**Values of reflectance at 589 nm, density and volume per atom in crystals that contain gold**

The following table gives calculated reflectance at 589 nm, density and volume per atom for 7 crystals that contain gold. The calculations used PBEsol as implemented in VASP. Mean atomic masses in the table follow from the formulas and are not outputs of the calculations.

| crystal | structure | reflectance at 589 nm (%) | mean atomic mass (u) | density (g/cm³) | volume per atom (Å³) |
|---|---|---|---|---|---|
| In8AgAu | C222 | 85.79 | 122 | 8.353 | 24.319 |
| CaAu2SiS4 | I222 | 27.49 | 74 | 5.529 | 22.163 |
| GaInAu2S4 | I-42m | 26.32 | 88 | 6.626 | 22.138 |
| Ca2Ag3AuSi2S8 | P2 | 28.01 | 57 | 4.587 | 20.667 |
| Au5Sn | R32 | 69.18 | 184 | 17.110 | 17.850 |
| Cu3Au2Sn | C2 | 66.85 | 117 | 12.951 | 15.029 |
| Cu4AuSn | C2 | 69.92 | 95 | 11.271 | 13.992 |

Of all entries, the highest reflectance at 589 nm belongs to In8AgAu (85.79 %) and the lowest reflectance at 589 nm to GaInAu2S4 (26.32 %). A higher mean atomic mass tends to go with a higher reflectance at 589 nm, although not in every case. Take GaInAu2S4 and Ca2Ag3AuSi2S8. The mean atomic mass of GaInAu2S4 is higher, 88 u against 57 u, but its reflectance at 589 nm, 26.32 %, is lower than that of Ca2Ag3AuSi2S8, 28.01 %. Of the entries, 3 contain sulfur. Their reflectance at 589 nm averages 27.27 %, against 72.94 % for the others.